For 9 crystals that contain germanium, the maximum zone-centre phonon frequency without LO shift and density were calculated with rev-vdW-DF2, using CP2K 2026.2, and the results are collected in the following table.

```
crystal          structure  max. phonon at Γ, no LO shift (cm⁻¹)  density (g/cm³)
CsGeCl3   cubic perovskite                                   109              3.5
GeSb4Te7             P-3m1                                   163              6.1
PtGe2             fluorite                                   164              9.9
HfGe           zinc blende                                   199              7.4
Sc4GeTe7             P-3m1                                   253              5.3
CoGe                 P2_13                                   289              8.7
Si2GeSn               Pmm2                                   431              4.1
GeSnO4                Cmmm                                   737              6.3
SrAlGeH               P3m1                                  1208              4.0
```

The density ranges from 3.5 g/cm³ for CsGeCl3 to 9.9 g/cm³ for PtGe2. In these data, knowledge of the maximum zone-centre phonon frequency without LO shift gives little indication of the density. For GeSb4Te7 and PtGe2 the maximum zone-centre phonon frequency without LO shift is practically the same (163 cm⁻¹ and 164 cm⁻¹), whereas the density is not (6.1 g/cm³ and 9.9 g/cm³).